**Calculated maximum atomic spin moment and maximum gap near the Fermi level for point defects in crystals that contain oxygen**

Here we have 9 point defects in crystals that contain oxygen, and for each of them the maximum atomic spin moment and maximum gap near the Fermi level as calculated with HSE06. The calculations were run in VASP 6.6.1. Before these calculations, the structures had been relaxed with a different method, PBE.

| crystal | crystal structure | defect | max. spin moment of an atom (μB) | max. gap near the Fermi level (eV) |
|---|---|---|---|---|
| LuTaO4 | P2/c | Ir-doped, cell of 24 atoms | 1.18 | 2.17 |
| HfO2 | P4_2/nmc | Ta-doped, cell of 24 atoms | 0.74 | 3.96 |
| MgZnO2 | R-3m | P-doped, cell of 32 atoms | 0.28 | 1.24 |
| BaZrO3 | P4/mmm | Ba vacancy, +1.5% biaxial strain in the (001) plane, cell of 29 atoms | 0.27 | 3.93 |
| NaLiCl2O8 | Amm2 | S-doped, cell of 24 atoms | 0.25 | 6.36 |
| SiGeO4 | I-4 | Al-doped, +2.25% biaxial strain in the (001) plane, cell of 24 atoms | 0.21 | 5.49 |
| Y2O3 | R-3c | Hg-doped, cell of 30 atoms | 0.14 | 3.43 |
| Zr3HfO8 | Amm2 | Li interstitial, cell of 25 atoms | 0.14 | 4.65 |
| Tl3AsO4 | P6_3 | Si-doped, cell of 32 atoms | 0.13 | 3.06 |

Of all the crystals listed, S-doped NaLiCl2O8 has the largest maximum gap near the Fermi level (6.36 eV) and P-doped MgZnO2 the smallest (1.24 eV). In this set, the maximum gap near the Fermi level does not follow the maximum atomic spin moment in any recognisable way.